# Young's modulus and electronic permittivity of crystals that contain bromine

For 15 crystals that contain bromine, we worked out the Young's modulus and electronic permittivity. The method was PBEsol, and the program was VASP 6.6.1. The table shows the values.

```
crystal,structure,Young's modulus (GPa),electronic relative permittivity
Rb4BrF3,Pm-3m,27.1,2.2
Cs3BrCl2,Immm,16.4,2.6
K2BrClO6,R3m,29.6,2.7
RbKIBr,P4/mmm,16.5,2.7
NaLi5Br2Cl4,C2/m,47.6,3.1
NaLiBr2,P4/mmm,36.5,3.2
Cs4IBr3,Im-3m,22.4,3.3
Cs2MgCdBr6,P-3m1,10.6,3.4
K2AgBr3,P-3m1,17.1,3.4
KMgHBr2,Pmmm,43.8,3.4
K3AgBr4,Pm-3m,23.7,3.5
K2IBrO6,Cm,38.9,3.6
Mg4AsBrCl4,Amm2,27.1,3.6
Mg4AsBr3Cl2,P-62m,29.2,3.9
Ca6As3BrCl2,P31m,24.9,5.2
```

In the table, the electronic permittivity ranges from 2.2 for Rb4BrF3 to 5.2 for Ca6As3BrCl2. So Ca6As3BrCl2 has the highest electronic permittivity and Rb4BrF3 the lowest electronic permittivity. The Young's modulus does not tell us much about the electronic permittivity in this table. There is no clear pattern. The mean electronic permittivity is 4.2 for the 3 crystals that contain arsenic. It is 3.1 for the other crystals.

These results say nothing about whether the crystals can be made. Some of them exist only on paper.